This table collects calculated outward shift of the neighbours and maximum shift of a host atom for 12 point defects in crystals that contain silicon. The calculations used PBEsol and were carried out in GPAW.

```
crystal	crystal structure	defect	mean outward shift of neighbours (Å)	max. shift of a host atom (Å)
Ba3Al2Si2	Immm	Al vacancy, cell of 34 atoms	0.22	0.253
LaAlSi	I4_1md	La-on-Al antisite, cell of 30 atoms	0.17	0.257
Si8GeC3	P3m1	Ge-on-Si antisite (site 5 of 8), cell of 36 atoms	0.10	0.105
Ta2NbSi6	C222	Si-on-Ta antisite, cell of 36 atoms	0.00	0.238
Cr2MoSi6	C222	Cr vacancy, cell of 35 atoms	-0.04	0.079
Si3N4	P6_3/m	N vacancy (site 2 of 2), cell of 27 atoms	-0.10	0.100
RuSi	CsCl type	Ru vacancy, cell of 31 atoms	-0.11	0.113
Si3Ge3N8	P-6	N vacancy (next to 1 Ge and 2 Si), cell of 27 atoms	-0.12	0.359
Si5Ge3	R3m	Ge vacancy (site 3 of 3), cell of 31 atoms	-0.20	0.304
SiGe5	Imm2	Si vacancy, +1% biaxial strain in the (001) plane, cell of 29 atoms	-0.35	0.382
SiGe4	C2/m	Ge vacancy (site 2 of 4), cell of 29 atoms	-0.58	2.022
Si3Sn	R3m	Sn vacancy, cell of 27 atoms	-0.59	0.756
```

Ranked by outward shift of the neighbours, the crystals largely fall in the reverse order in maximum shift of a host atom, but the match is not exact. The tendency does not hold for the Al vacancy in Ba3Al2Si2 and the Cr vacancy in Cr2MoSi6. Although the Al vacancy in Ba3Al2Si2 has a larger outward shift of the neighbours (0.22 Å against -0.04 Å), its maximum shift of a host atom is larger (0.253 Å against 0.079 Å).